The density, formation energy and volume per atom of the 12 crystals that contain titanium in the following table are calculated values, obtained with PBE as implemented in CP2K. The mean atomic mass is fixed by the formula of each crystal and is therefore not a calculated quantity.

```
crystal,structure,density (g/cm³),mean atomic mass (u),formation energy (eV/atom),volume per atom (Å³)
Ti2NbMoSi8,C222,5.0,42.4,-0.5331,14.176
TiTaSiGe,Pm,8.7,82.4,-0.4427,15.769
Ti3Al11W2,P4mm,5.4,50.5,-0.2794,15.514
SrTiNbSnO6,F-43m,5.7,44.3,-2.5273,12.976
Ti4TaNbAl9Mo,Pmmm,5.2,50.3,-0.3433,16.099
ZrTiO4,Pnc2,4.8,33.8,-3.2001,11.675
HfTiSi4,C2/m,6.1,56.4,-0.5677,15.444
Mg2TiGeO6,R3,4.2,26.5,-2.4441,10.514
Ti2Al5Pt,P2,5.5,53.2,-0.3967,15.950
Ti3NbC4,R-3m,5.7,35.6,-0.8477,10.429
CaTi2SnO6,Amm2,4.4,35.1,-2.7149,13.324
TiW4,C2/m,16.3,156.6,-0.0582,15.983
```

Of all the crystals in the table, TiW4 shows the highest density (16.3 g/cm³) and Mg2TiGeO6 the lowest (4.2 g/cm³). There is a general tendency for the density to be higher in crystals whose mean atomic mass is higher. The tendency does not hold for every pair. Ti4TaNbAl9Mo has the higher mean atomic mass (50.3 u against 35.6 u for Ti3NbC4), yet its density of 5.2 g/cm³ is lower than that of Ti3NbC4, at 5.7 g/cm³. Because density is mean atomic mass divided by volume per atom, the heavier atoms of Ti4TaNbAl9Mo are more than offset by its larger volume per atom, 16.099 Å³ against 10.429 Å³ for Ti3NbC4, making Ti4TaNbAl9Mo the less dense of the two. A further exception concerns Ti3Al11W2 and SrTiNbSnO6: Ti3Al11W2 has the higher mean atomic mass of the two, 50.5 u against 44.3 u, yet its density is lower than that of SrTiNbSnO6, with 5.4 g/cm³ compared with 5.7 g/cm³. With a volume per atom of 15.514 Å³, against 12.976 Å³ for SrTiNbSnO6, Ti3Al11W2 ends up less dense even though its atoms are heavier. Density equals mean atomic mass divided by volume per atom, and here the volume wins. Because PBE usually overestimates volumes slightly, the densities it gives are slightly lower than measured.